The table below lists the defect formation energy, outward shift of the neighbours and maximum shift of a host atom of 13 silicon vacancies, all calculated with PBEsol in GPAW.

| crystal | crystal structure | defect | defect formation energy (eV) | mean outward shift of neighbours (Å) | max. shift of a host atom (Å) |
|---|---|---|---|---|---|
| SiSn3C4 | P-43m | Si vacancy, cell of 31 atoms | 8.34 | 0.40 | 0.40 |
| Si3GeO8 | Pmmm | Si vacancy (site 2 of 3), cell of 35 atoms | 14.25 | 0.11 | 0.13 |
| W2MoSi6 | C222 | Si vacancy (next to 3 Mo, 5 Si and 2 W), cell of 35 atoms | 1.36 | -0.06 | 0.18 |
| Si7Ge | R3m | Si vacancy (site 2 of 7), cell of 31 atoms | 3.11 | -0.14 | 0.41 |
| SiGe | Cm | Si vacancy (site 4 of 6), cell of 23 atoms | 2.50 | -0.15 | 0.35 |
| Si2GeSn | P-4m2 | Si vacancy, +2% biaxial strain in the (001) plane, cell of 31 atoms | 1.97 | -0.24 | 0.38 |
| Si7Ge5 | Cm | Si vacancy (site 2 of 7), cell of 35 atoms | 2.99 | -0.24 | 0.28 |
| Si6Ge7Sn | R3 | Si vacancy (site 1 of 2), cell of 27 atoms | 2.53 | -0.34 | 0.58 |
| Si3Ge | P2/m | Si vacancy (next to 2 Ge and 2 Si), cell of 31 atoms | 2.67 | -0.41 | 0.79 |
| Si5C | P3m1 | Si vacancy (site 2 of 5), cell of 23 atoms | 1.67 | -0.43 | 0.45 |
| CaSi2 | R-3m | Si vacancy (site 1 of 2), cell of 23 atoms | 0.78 | -0.43 | 0.47 |
| Si3Ge2Sn | P3m1 | Si vacancy (next to 3 Si and 1 Sn), cell of 23 atoms | 1.13 | -0.50 | 2.02 |
| SiGe2Sn | R3m | Si vacancy, cell of 27 atoms | 0.84 | -0.53 | 1.95 |

At the top stands the Si vacancy in SiSn3C4, whose outward shift of the neighbours of 0.40 Å is the largest in the table. At the other end lies the Si vacancy in SiGe2Sn, at -0.53 Å. A larger maximum shift of a host atom generally goes with a smaller outward shift of the neighbours here, although individual crystals may not follow it. One pair that goes against it is the Si vacancy in SiSn3C4 and the Si vacancy in Si7Ge5. Although the Si vacancy in SiSn3C4 has the larger maximum shift of a host atom, 0.40 Å compared with 0.28 Å, its outward shift of the neighbours of 0.40 Å is larger than the -0.24 Å of the Si vacancy in Si7Ge5.